For 12 crystals that contain yttrium we calculated the band gap, effective hole mass and mean nearest-neighbour distance with PBEsol in the unnamed code, and the results are gathered in the table below.

```
crystal       structure  band gap (eV)  hole mass (mₑ)  mean nearest-neighbour distance (Å)
YAl3Ga2N6            Cm            2.4            1.53                               1.9304
LaY3Al4O12        Im-3m            3.0            0.77                               2.0008
YSc8Ga2InN12       C2/m            0.4            0.38                               2.2026
YNbO4              P2/c            3.4            1.73                               1.9664
YInAsN             P3m1            0.8            0.19                               2.3089
LiYO2          P6_3/mmc            3.4            1.33                               1.8980
YAlAsP             Pmm2            0.5            0.78                               2.5005
YSc2Ga2N5          R-3m            0.9            0.63                               2.2072
Li2YSbTe2Se2       P2/m            0.6            0.24                               2.8500
PaBa2YO6          Fm-3m            3.6            0.99                               2.3486
YV2AlO8             I-4            2.1            1.64                               1.7960
YAl2BO6             R32            3.2            1.63                               1.6906
```

The largest effective hole mass in the table belongs to YNbO4 (1.73 mₑ), and the smallest to YInAsN (0.19 mₑ). On the whole, the mean nearest-neighbour distance runs against the effective hole mass: where the effective hole mass is larger, the mean nearest-neighbour distance tends to be smaller. YAlAsP and YSc8Ga2InN12 break the pattern: YAlAsP has the larger effective hole mass of the two (0.78 mₑ versus 0.38 mₑ), and still its mean nearest-neighbour distance (2.5005 Å) is larger than that of YSc8Ga2InN12 (2.2026 Å). Taken as a group, the 6 crystals that contain oxygen have a mean effective hole mass of 1.35 mₑ, the others one of 0.62 mₑ.

The calculations cannot confirm that all of these crystals can be produced, and some of them have so far existed only on paper.